Calculated values of volume per atom, density and formation energy are given for 10 crystals of four elements. All calculations were carried out in VASP 6.6.1 at the PBEsol level.

```
crystal	volume per atom (Å³)	density (g/cm³)	formation energy (eV/atom)
Sc6AlIn3N10 (Pm)	11.34	5.7	-1.2858
Ti2TaNi3Ge3 (Amm2)	13.63	9.1	-0.6294
CdSnPb3S5 (I4mm)	24.35	6.9	-0.5122
TiAl3NiPt (Amm2)	13.94	7.6	-0.6624
Zr2TiN2O (I4/mmm)	11.12	6.8	-2.1139
SrCaMn2O6 (Fm-3m)	10.60	5.2	-2.3372
YZnFeO4 (R3m)	12.18	5.3	-2.1432
ZnSnSbAs (P-4)	28.00	5.6	-0.0605
TaNbV2N4 (Pmm2)	9.59	9.3	-1.3487
FeRuBi2O6 (Cm)	12.62	8.8	-1.0802
```

When the crystals are compared in pairs, the one with the higher formation energy usually also has the larger volume per atom. A counterexample is TaNbV2N4, whose formation energy (-1.3487 eV/atom) is higher than that of YZnFeO4 (-2.1432 eV/atom) but whose volume per atom (9.59 Å³) is smaller than the value for YZnFeO4 (12.18 Å³). The smallest volume per atom was calculated for TaNbV2N4, 9.59 Å³, whereas ZnSnSbAs reaches the largest volume per atom in the set, 28.00 Å³.